## Table of longitudinal speed of sound and formation energy for crystals that contain gallium

For 18 crystals that contain gallium I calculated the longitudinal speed of sound and formation energy with r2SCAN, running the calculations in VASP. The results are in the table that follows.

| crystal | structure | longitudinal speed of sound (km/s) | formation energy (eV/atom) |
|---|---|---|---|
| Al3GaO6 | R3 | 9.8 | −3.0489 |
| Sc2GaN3 | I4/mmm | 8.9 | −1.4887 |
| ScAlGa2O6 | R3 | 8.4 | −2.8218 |
| AlGa3O6 | R3 | 8.2 | −2.4112 |
| ScGaO3 | cubic perovskite | 8.2 | −2.3353 |
| AlGaPN | Pmm2 | 7.6 | −0.6275 |
| GdGaO3 | cubic perovskite | 6.7 | −2.7834 |
| GaIn3N4 | Cm | 5.9 | −0.2321 |
| Al3GaSbAs2P | Pm | 5.7 | −0.4720 |
| GaInP2 | P3m1 | 5.4 | −0.3966 |
| GaIn2P3 | P3m1 | 5.3 | −0.3847 |
| YGa2 | P6/mmm | 5.2 | −0.7871 |
| Ga2Cu2TeS3 | C2 | 5.0 | −0.5871 |
| AgGaS2 | P-4m2 | 4.6 | −0.6067 |
| GaAlSb2 | P3m1 | 4.5 | −0.2303 |
| Ga3Sb2As | Imm2 | 4.5 | −0.2869 |
| GaAgHg2Se2S2 | Fmm2 | 3.5 | −0.3955 |
| GaAgHg2Se4 | I-42m | 3.3 | −0.3880 |

I find the highest longitudinal speed of sound for Al3GaO6, 9.8 km/s, and the lowest for GaAgHg2Se4, 3.3 km/s. A higher longitudinal speed of sound usually goes with a lower formation energy here. GaIn3N4 and AgGaS2 go against this: with 5.9 km/s against 4.6 km/s, GaIn3N4 has the higher longitudinal speed of sound, while its formation energy (−0.2321 eV/atom) is higher than that of AgGaS2 (−0.6067 eV/atom). Averaged over the 5 crystals that contain oxygen, the longitudinal speed of sound is 8.3 km/s, compared with 5.3 km/s for the remaining crystals. Calculations of this kind do not show whether all of these crystals can be made, and some of them exist only on paper.